For 8 films with (11-20) faces, surface energy, mean nearest-neighbour distance and work function were calculated with PBEsol in VASP. The table sums up what came out.

```
crystal            crystal structure   film  surface energy (J/m²)  mean nearest-neighbour distance (Å)  work function (eV)
CuIr(11-20)                     R-3m  8.0 Å                   2.66                                 2.55                4.72
RhRu(11-20)                     R-3m  4.0 Å                   3.03                                 2.49                4.56
FeTe(11-20)                NiAs type  6.0 Å                   0.98                                 2.51                4.53
Hf2CoAuSn2(11-20)                R3m  8.8 Å                   1.93                                 2.56                4.38
VN(11-20)                    WC type  5.4 Å                   3.61                                 1.94                4.14
V2CO(11-20)                     R-3m  8.8 Å                   2.53                                 1.97                4.01
CdPb(11-20)                     R-3m  8.5 Å                   0.48                                 3.13                3.86
HfTa(11-20)                     R-3m  9.1 Å                   2.06                                 2.84                3.44
```

For surface energy, the range runs from 0.48 J/m² for CdPb(11-20) up to 3.61 J/m² for VN(11-20). In most cases a larger mean nearest-neighbour distance goes along with a lower surface energy. Compare HfTa(11-20) with FeTe(11-20): HfTa(11-20) has the larger mean nearest-neighbour distance, 2.84 Å against 2.51 Å, and still its surface energy is higher, 2.06 J/m² against 0.98 J/m². RhRu(11-20) and FeTe(11-20) have nearly the same mean nearest-neighbour distance (2.49 Å and 2.51 Å), but their values for surface energy differ clearly: 3.03 J/m² against 0.98 J/m².